Table of lattice parameters a for crystals of space group P-6m2

Below are 6 crystals of space group P-6m2 with their lattice parameters a. The values come from calculations with PBEsol, run in the unnamed code. The mean atomic mass was not calculated with the other values. It is taken from the formula.

```
crystal  a (Å)  mean atomic mass (u)
TaP       3.28                105.96
WC        2.90                 97.93
MoP       3.21                 63.46
GaSe      3.75                 74.35
WN        2.84                 98.92
NbN       2.94                 53.46
```

GaSe has the largest lattice parameter a in the table, 3.75 Å. WN has the smallest lattice parameter a, 2.84 Å. The mean atomic mass does not follow the lattice parameter a in any clear way.